## Computed electron affinity and minimum direct gap for films that contain phosphorus

The table lists the electron affinity and minimum direct gap of 8 films that contain phosphorus, calculated with PBE in VASP.

| crystal | crystal structure | film | electron affinity (eV) | minimum direct gap (eV) |
|---|---|---|---|---|
| SrIn2P2(11-20) | P6_3/mmc | 4.1 Å | 3.0 | 0.7 |
| In3AsP2(010) | Imm2 | 12.8 Å | 4.3 | 0.7 |
| AlB2AsP2(11-20) | P3m1 | 8.7 Å | 4.6 | 0.8 |
| AlTlAsP(010) | Pm | 10.4 Å | 4.3 | 0.9 |
| Al4GaAsP4(010) | Cm | 7.9 Å | 4.3 | 1.5 |
| AlBPN(11-20) | P3m1 | 9.5 Å | 3.4 | 1.6 |
| AlIn3P4(010) | Cm | 4.1 Å | 3.6 | 2.0 |
| Ga3InP4(11-20) | P3m1 | 4.0 Å | 3.8 | 2.0 |

Across the entries, the minimum direct gap and the electron affinity varied without a clear pattern between them. Across the table, the electron affinity ranged from 3.0 eV for SrIn2P2(11-20) to 4.6 eV for AlB2AsP2(11-20).